Calculations with r2SCAN+D3(BJ) in the unnamed plane-wave code supply the Young's modulus, longitudinal speed of sound and elastic constant C44 of 16 crystals that contain scandium, which the following table sets side by side.

| crystal | Young's modulus (GPa) | longitudinal speed of sound (km/s) | C44 (GPa) |
|---|---|---|---|
| ScN (rock salt) | 412 | 10.165 | 181.30 |
| YSc2AlN4 (I4/mmm) | 359 | 9.251 | 157.22 |
| Sc3In2N5 (I4/mmm) | 341 | 7.996 | 152.75 |
| YSc2GaN4 (I4/mmm) | 321 | 8.341 | 139.08 |
| YSc2InN4 (I4/mmm) | 319 | 7.960 | 136.87 |
| YScAlN3 (P3m1) | 317 | 8.724 | 132.30 |
| YScInN3 (P3m1) | 286 | 7.369 | 98.66 |
| YScGaN3 (P3m1) | 230 | 7.385 | 89.98 |
| Sc2ZnO4 (spinel) | 208 | 7.890 | 95.87 |
| ScGaIn2O6 (R3) | 207 | 6.860 | 74.94 |
| Sc3ZnGaCdO8 (R3m) | 169 | 7.049 | 53.88 |
| ScGaAu2O4 (P-3m1) | 136 | 4.990 | 21.98 |
| ScInN2 (P3m1) | 134 | 6.325 | 53.78 |
| ScInCu2O4 (P-3m1) | 120 | 6.087 | 18.61 |
| ScGaAu2S4 (P-3m1) | 61 | 4.139 | 6.93 |
| ScGaAu2Se4 (P-3m1) | 42 | 3.444 | 3.28 |

- Crystals with a higher Young's modulus mostly have a higher elastic constant C44 as well.
- The trend does not hold for YScGaN3 and Sc2ZnO4. The Young's modulus of YScGaN3 (230 GPa) exceeds that of Sc2ZnO4 (208 GPa), while the elastic constant C44 of YScGaN3 (89.98 GPa) is lower than the 95.87 GPa of Sc2ZnO4.
- No crystal here has a Young's modulus above that of ScN, 412 GPa, and none falls below that of ScGaAu2Se4, 42 GPa.